Calculated maximum atomic spin moment, volume per atom and band gap on the k-point mesh: crystals that contain tantalum

For 10 crystals that contain tantalum, we calculated the maximum atomic spin moment, volume per atom and band gap on the k-point mesh with PBE+U, using VASP 6.6.1. The results are collected in the table. Zero stands for any gap under 0.1 eV.

```
crystal	structure	max. spin moment of an atom (μB)	volume per atom (Å³)	gap on the k-point mesh (eV)
GdTa3O9	P2_1/m	6.8	12.9	3.33
Ca3Ta2FeO9	C2	3.7	12.5	2.82
TaNbMn2O7	Cmc2_1	4.7	12.8	2.49
RbTa2CrO7	Pmc2_1	3.0	14.1	2.14
Sr3TaCoO7	Aea2	2.9	14.0	1.02
TaV2O6	P4_2nm	1.9	11.1	0.98
K2Ta4V2O13	C2/m	2.6	14.5	0.64
RbTaCr3O9	Pmn2_1	2.4	12.9	0.33
Ba4TaVO8	C2/m	1.8	16.2	0.00
Ca3TaNiO7	I4mm	1.4	12.8	0.00
```

The 3 crystals that contain vanadium have a mean band gap on the k-point mesh of 0.54 eV, the others one of 1.73 eV. The maximum atomic spin moment and the band gap on the k-point mesh tend to move together in this table, although not every pair of crystals follows the pattern. One exception is TaNbMn2O7, whose maximum atomic spin moment of 4.7 μB is larger than the 3.7 μB of Ca3Ta2FeO9, whilst its band gap on the k-point mesh, 2.49 eV, is smaller than 2.82 eV.